## Table of volumes per atom for crystals of space group P6_3/mmc that contain selenium

For 14 crystals of space group P6_3/mmc that contain selenium, the table gives the volumes per atom as calculated with PBE in GPAW. The mean atomic mass is not computed but derived from the chemical formula. The volumes calculated with PBE usually exceed measured ones slightly, so the densities are slightly underestimated.

| crystal | mean atomic mass (u) | volume per atom (Å³) |
|---|---|---|
| TlSe | 141.68 | 34.20 |
| GaInSe3 | 84.29 | 25.87 |
| AlInSe3 | 75.74 | 25.02 |
| ScInSe3 | 79.34 | 27.33 |
| BaZrSe3 | 93.09 | 29.08 |
| KNbSe2 | 72.49 | 23.15 |
| NaNbSe2 | 68.46 | 20.67 |
| Na2Se | 41.65 | 23.47 |
| Cs2Se | 114.93 | 43.61 |
| CuSe | 71.26 | 20.69 |
| NaLiSe2 | 46.97 | 23.30 |
| BaVSe3 | 85.04 | 25.59 |
| CdSe | 95.69 | 28.19 |
| LiSe | 42.96 | 19.71 |

A larger volume per atom mostly goes with a higher mean atomic mass. One exception is Na2Se, whose volume per atom (23.47 Å³) is larger than that of NaNbSe2 (20.67 Å³) while its mean atomic mass (41.65 u) is lower than that of NaNbSe2 (68.46 u). In the table, the largest volume per atom belongs to Cs2Se (43.61 Å³) and the smallest volume per atom to LiSe (19.71 Å³).